Bulk modulus, shear modulus and formation energy of crystals that contain scandium

The table lists bulk modulus, shear modulus and formation energy for 8 crystals that contain scandium, calculated with SevenNet-0 in SevenNet.

| crystal | structure | bulk modulus (GPa) | shear modulus (GPa) | formation energy (eV/atom) |
|---|---|---|---|---|
| ScAl3Ga2N6 | C2/m | 226.80 | 145 | -0.9776 |
| ScNb2VB4 | P1 | 203.75 | 79 | -0.7268 |
| ScAl2GaN4 | P3m1 | 177.02 | 78 | -1.2286 |
| ScAlGa6O12 | P1 | 148.98 | 50 | -2.1975 |
| Sc2AlGa4InO12 | P1 | 141.19 | 49 | -2.3686 |
| Sc5InO9 | Cm | 132.38 | 56 | -3.1795 |
| LaScAlBiO6 | R3 | 123.68 | 45 | -2.7019 |
| Sc2ZnN2F2 | F-43m | 107.21 | 26 | -1.9513 |

The formation energy ranges from -3.1795 eV/atom for Sc5InO9 to -0.7268 eV/atom for ScNb2VB4. Formation energy and bulk modulus tend to rise together. The trend does not hold for Sc2ZnN2F2 and Sc2AlGa4InO12. Sc2ZnN2F2 has the higher formation energy, -1.9513 eV/atom against -2.3686 eV/atom, but its bulk modulus is lower, 107.21 GPa against 141.19 GPa. The mean formation energy is -2.6119 eV/atom among the 4 crystals that contain oxygen and -1.2211 eV/atom among the others.